Entries: 8 point defects in crystals that contain silicon. Columns: distance to the site's neighbours, gap between filled and empty levels, maximum atomic spin moment and change in volume per atom, as calculated with LDA in VASP.

```json
[
  {"crystal": "Mg2SiGeO6", "crystal structure": "R3", "defect": "Ga-doped, cell of 40 atoms", "mean distance to neighbours (Å)": 1.9579, "gap between filled and empty levels (eV)": 0.00, "max. spin moment of an atom (μB)": 0.1, "change in volume (%)": 1.894},
  {"crystal": "SiGeO4", "crystal structure": "Pc", "defect": "Ga-doped, cell of 24 atoms", "mean distance to neighbours (Å)": 1.8137, "gap between filled and empty levels (eV)": 0.00, "max. spin moment of an atom (μB)": 0.2, "change in volume (%)": 2.371},
  {"crystal": "Ag2SiTeO6", "crystal structure": "R3", "defect": "Bi-doped, cell of 40 atoms", "mean distance to neighbours (Å)": 2.3038, "gap between filled and empty levels (eV)": 0.00, "max. spin moment of an atom (μB)": 0.1, "change in volume (%)": 2.911},
  {"crystal": "Zr2SiGeO8", "crystal structure": "I-4", "defect": "V-doped, cell of 24 atoms", "mean distance to neighbours (Å)": 2.0886, "gap between filled and empty levels (eV)": 0.16, "max. spin moment of an atom (μB)": 0.9, "change in volume (%)": -3.258},
  {"crystal": "MgSiN2", "crystal structure": "Pna2_1", "defect": "C-doped, cell of 32 atoms", "mean distance to neighbours (Å)": 1.8186, "gap between filled and empty levels (eV)": 0.18, "max. spin moment of an atom (μB)": 0.3, "change in volume (%)": 1.254},
  {"crystal": "MgSiO3", "crystal structure": "C2/m", "defect": "N-doped, cell of 30 atoms", "mean distance to neighbours (Å)": 1.6869, "gap between filled and empty levels (eV)": 0.23, "max. spin moment of an atom (μB)": 0.5, "change in volume (%)": 1.122},
  {"crystal": "Si2CO6", "crystal structure": "C2", "defect": "4.17% N", "mean distance to neighbours (Å)": 1.3928, "gap between filled and empty levels (eV)": 0.66, "max. spin moment of an atom (μB)": 0.5, "change in volume (%)": 0.579},
  {"crystal": "SnSiO4", "crystal structure": "Pc", "defect": "Al-doped, cell of 24 atoms", "mean distance to neighbours (Å)": 1.7928, "gap between filled and empty levels (eV)": 0.86, "max. spin moment of an atom (μB)": 0.4, "change in volume (%)": -1.463}
]
```

For C-doped MgSiN2 and Al-doped SnSiO4 the distance to the site's neighbours is close, 1.8186 Å against 1.7928 Å, while the gap between filled and empty levels clearly differs, 0.18 eV against 0.86 eV. The gap between filled and empty levels tends to fall as the distance to the site's neighbours rises, with some exceptions.

The comparison between V-doped Zr2SiGeO8 and Ga-doped SiGeO4 breaks the pattern. The distance to the site's neighbours is 2.0886 Å for V-doped Zr2SiGeO8 and 1.8137 Å for Ga-doped SiGeO4, but the gap between filled and empty levels of V-doped Zr2SiGeO8, 0.16 eV, is larger than the 0.00 eV found for Ga-doped SiGeO4. The mean gap between filled and empty levels is 0.05 eV among the 3 crystals that contain germanium and 0.39 eV among the rest.